**Table of volume per atom, band gap, density and lattice parameter c for crystals of space group Pmmn that contain bromine**

Calculations with LDA, performed in CP2K, yield the volume per atom, band gap, density and lattice parameter c of the 7 crystals of space group Pmmn that contain bromine listed below.

```
crystal,volume per atom (Å³),band gap (eV),density (g/cm³),c (Å)
CrBrO,16.454,0.191,5.0,8.0682
TiBrO,16.899,0.000,4.7,7.7456
CoSBr,18.461,0.000,5.1,7.6965
NiSBr,18.915,0.000,5.0,7.4935
ZrBrN,20.480,1.713,5.0,8.4879
GaSBr,21.887,1.308,4.6,7.5161
KAgBr2,26.926,1.847,4.7,8.4211
```

The lattice parameter c ranges from 7.4935 Å for NiSBr to 8.4879 Å for ZrBrN. A larger band gap goes, as a rule, with a larger lattice parameter c. Of GaSBr and TiBrO, it is GaSBr that has the larger band gap (1.308 eV, against 0.000 eV for TiBrO). Its lattice parameter c, however, is smaller: 7.5161 Å against 7.7456 Å. Averaged over the 3 crystals that contain sulfur, the lattice parameter c is 7.5687 Å, compared with 8.1807 Å for the others.